Table of minimum direct gaps for crystals of space group P3m1

I calculated the minimum direct gaps of 7 crystals of space group P3m1 with PBEsol, using Elk 10.4.9, and the values are collected in the table below. The crystal structures I started from were relaxed with LDA. Unlike the other columns, the mean atomic mass needs no calculation. The formula determines it.

```
crystal  mean atomic mass (u)  minimum direct gap (eV)
YScGaN3                 40.93                     1.68
In3AsP2                 80.22                     0.28
CaZnO2                  34.36                     1.70
GaAlSb2                 85.06                     0.22
AlGaSbP                 62.36                     0.30
YScInN3                 48.45                     1.98
YScAlN3                 33.81                     1.35
```

There is a loose tendency for crystals with a larger minimum direct gap to have a lower mean atomic mass. YScInN3 and YScAlN3 don't fit the trend. Although YScInN3 has the larger minimum direct gap (1.98 eV versus 1.35 eV), its mean atomic mass is higher: 48.45 u against 33.81 u. YScInN3 comes out on top in minimum direct gap at 1.98 eV, while GaAlSb2 sits at the bottom with 0.22 eV.